# Results for crystals of three elements: Poisson's ratio, Debye temperature and volume per atom

Using r2SCAN+D3(BJ)-ATM in the unnamed code, we obtain the Poisson's ratio, Debye temperature and volume per atom of 13 crystals of three elements. The table below lists the results.

```
crystal   structure  Poisson's ratio  elastic Debye temperature (K)  volume per atom (Å³)
In4Bi3Sb      P-43m           0.3111                          158.6                  37.2
La3Te2S      I4/mmm           0.2953                          231.3                  31.1
Au2BrF       I4_1md           0.4022                           90.8                  22.2
In4SbN3       P-43m           0.3692                          257.7                  19.4
TiAl2Ag      P4/mmm           0.2978                          424.3                  15.9
GaIn2N3          Cm           0.3078                          443.8                  14.0
AlIn2N3          Cm           0.3031                          486.0                  13.6
ZrHfO4         Cmmm           0.2988                          537.5                  12.7
Zr3TaC4       Pm-3m           0.1992                          686.7                  12.4
ZrTaC2       P4/mmm           0.2056                          650.1                  11.9
ZrTa3C4       Pm-3m           0.2055                          632.1                  11.4
Hf3MoN4        Cmmm           0.2554                          539.8                  11.2
Hf3TiN4        Cmmm           0.2426                          564.8                  11.1
```

The table shows a general tendency for the volume per atom to decrease as the Debye temperature increases, although not in every case. An exception is Zr3TaC4: its Debye temperature of 686.7 K is higher than that of Hf3MoN4 (539.8 K), while its volume per atom of 12.4 Å³ is larger than that of Hf3MoN4 (11.2 Å³).